### Calculated density of states near the Fermi level, maximum shift of a host atom and defect formation energy of point defects in crystals that contain titanium

The table below lists the density of states near the Fermi level, maximum shift of a host atom and defect formation energy of 10 point defects in crystals that contain titanium, calculated with r2SCAN in the unnamed plane-wave code.

```
crystal        crystal structure                                                                   defect  DOS within 0.4 eV of the Fermi level (states/eV per atom)  max. shift of a host atom (Å)  defect formation energy (eV)
TiNb2Mo4                    Fmm2                                      Nb-on-Ti antisite, cell of 28 atoms                                                       0.76                           0.03                          -0.1
Ti3VSi4                     Pmmm                         V-on-Si antisite (site 1 of 2), cell of 32 atoms                                                       0.62                           0.15                           0.3
Ti2NbSi2                  P4/mbm                                             Si vacancy, cell of 29 atoms                                                       0.59                           0.05                           3.6
Ti2Al2Cu2PtIr              P-4m2                               Cu vacancy (site 1 of 2), cell of 31 atoms                                                       0.55                           0.12                           0.2
Zr2HfTi2N5                    Cm                        Ti-on-Zr antisite (site 2 of 2), cell of 30 atoms                                                       0.38                           0.06                           0.1
Ti3AlN4                     P3m1                                             Al vacancy, cell of 31 atoms                                                       0.38                           0.88                           2.4
Zr2HfTi3N6                    Cm                               Zr vacancy (site 2 of 2), cell of 35 atoms                                                       0.33                           0.13                           2.3
ZrHfTi2N4                   C2/m                                             Zr vacancy, cell of 31 atoms                                                       0.31                           0.14                           2.0
TiC                         R-3m  C interstitial, +3% biaxial strain in the (111) plane, cell of 33 atoms                                                       0.18                           0.44                           2.9
Ba3Ti2TaO9                P4/mmm                                         O interstitial, cell of 31 atoms                                                       0.00                           2.10                          -0.2
```

For maximum shift of a host atom, the extremes are the O interstitial in Ba3Ti2TaO9 with 2.10 Å and the Nb-on-Ti antisite in TiNb2Mo4 with 0.03 Å. Crystals with a larger maximum shift of a host atom mostly have a lower density of states near the Fermi level. Compared with the Ti-on-Zr antisite in Zr2HfTi2N5, the V-on-Si antisite in Ti3VSi4 has the larger maximum shift of a host atom (0.15 Å against 0.06 Å), but its density of states near the Fermi level, 0.62 states/eV per atom, is higher than the 0.38 states/eV per atom of the Ti-on-Zr antisite in Zr2HfTi2N5. For these neutral defects, the energies assume that atoms are exchanged with the pure elements.